# Films with (010) faces that contain antimony compared by minimum direct gap, mean nearest-neighbour distance, electron affinity and ionisation energy

This entry covers 9 films with (010) faces that contain antimony. Their minimum direct gap, mean nearest-neighbour distance, electron affinity and ionisation energy come from r2SCAN calculations run in VASP.

| crystal | crystal structure | film | minimum direct gap (eV) | mean nearest-neighbour distance (Å) | electron affinity (eV) | ionisation energy (eV) |
|---|---|---|---|---|---|---|
| Al3Ga3Sb2As3P(010) | Cm | 12.3 Å | 1.41 | 2.4454 | 4.07 | 5.2 |
| Al2GaInSb2P2(010) | Cm | 6.2 Å | 1.01 | 2.4576 | 4.38 | 5.2 |
| Al3SbPN(010) | Cm | 5.4 Å | 0.78 | 2.0784 | 4.53 | 5.2 |
| Al5GaSb6(010) | Cm | 19.8 Å | 1.31 | 2.6635 | 4.06 | 5.0 |
| AlIn2SbAs2(010) | Imm2 | 4.3 Å | 1.29 | 2.5558 | 3.62 | 4.9 |
| AlIn2Sb2As(010) | Imm2 | 19.8 Å | 0.68 | 2.6319 | 4.10 | 4.8 |
| Al5SbAs2P2(010) | Imm2 | 4.0 Å | 1.65 | 2.3632 | 3.49 | 5.1 |
| GaAlSb2(010) | Pmc2_1 | 7.5 Å | 1.08 | 2.6295 | 3.95 | 4.9 |
| Ga2InSb3(010) | Imm2 | 6.7 Å | 1.02 | 2.6852 | 4.62 | 4.8 |

In general, where the mean nearest-neighbour distance is larger, the ionisation energy is lower, with some exceptions. It does not hold for Al2GaInSb2P2(010) and Al5SbAs2P2(010). Here the crystal with the larger mean nearest-neighbour distance, Al2GaInSb2P2(010) (2.4576 Å against 2.3632 Å), is also the one whose ionisation energy is higher (5.2 eV against 5.1 eV).